Crystals of space group P2/m: calculated Poisson's ratio, minimum optical phonon frequency and density

The following table gives calculated values for the Poisson's ratio, minimum optical phonon frequency and density of 6 crystals of space group P2/m. The calculations were carried out in VASP 6.6.1 with PBEsol.

| crystal | Poisson's ratio | min. optical phonon at Γ (cm⁻¹) | density (g/cm³) |
|---|---|---|---|
| MgZn4CdO6 | 0.337 | 100.78 | 6.66 |
| ScAg2BiS4 | 0.388 | 20.86 | 6.22 |
| Sc2AlGa3N6 | 0.250 | 115.21 | 5.73 |
| ScAl2GaN4 | 0.218 | 152.19 | 5.00 |
| GaInB2N4 | 0.376 | 113.15 | 4.86 |
| Al5Co | 0.271 | 109.27 | 3.74 |

When we compare minimum optical phonon frequency and Poisson's ratio, we find that they tend to move in opposite directions: a higher minimum optical phonon frequency mostly goes with a lower Poisson's ratio. The trend does not hold for GaInB2N4 and MgZn4CdO6. Although the minimum optical phonon frequency of GaInB2N4 is higher (113.15 cm⁻¹ compared with 100.78 cm⁻¹), its Poisson's ratio of 0.376 is higher than the 0.337 of MgZn4CdO6. A similar minimum optical phonon frequency does not imply a similar Poisson's ratio, as Sc2AlGa3N6 (115.21 cm⁻¹, 0.250) and GaInB2N4 (113.15 cm⁻¹, 0.376) show.